For 6 crystals that contain calcium, the following table gives the density, volume per atom, band gap and net spin moment per atom. These values come from calculations with PBE, carried out in Quantum ESPRESSO 7.5.

\begin{tabular}{lrrrrr}
\hline
crystal & structure & density (g/cm³) & volume per atom (Å³) & band gap (eV) & net moment per atom (μB) \\
\hline
Ca3Mn2O7 & Cmcm & 4.2 & 11.385 & 0.338 & 0.5 \\
Ca2Mn2N & P4/mmm & 3.5 & 19.164 & 0.000 & 0.0 \\
CaRuO3 & cubic perovskite & 5.2 & 12.064 & 0.000 & 0.4 \\
SrCaIr2O6 & Amm2 & 8.3 & 12.102 & 0.000 & 0.1 \\
CaCu3Ru4O12 & Im-3 & 6.6 & 10.405 & 0.000 & 0.2 \\
CaCoPdP2 & I-4m2 & 5.7 & 15.590 & 0.000 & 0.0 \\
\hline
\end{tabular}

The volume per atom ranges from 10.405 Å³ for CaCu3Ru4O12 up to 19.164 Å³ for Ca2Mn2N, so these two crystals mark the smallest and the largest volume per atom in the table. A general trend links the two properties, in that a larger net spin moment per atom usually comes with a smaller volume per atom. A counterexample is provided by Ca3Mn2O7, whose net spin moment per atom of 0.5 μB is larger than the 0.2 μB of CaCu3Ru4O12, while its volume per atom (11.385 Å³) is nevertheless larger than the 10.405 Å³ of CaCu3Ru4O12. Band gaps calculated with PBE are usually smaller than the measured ones.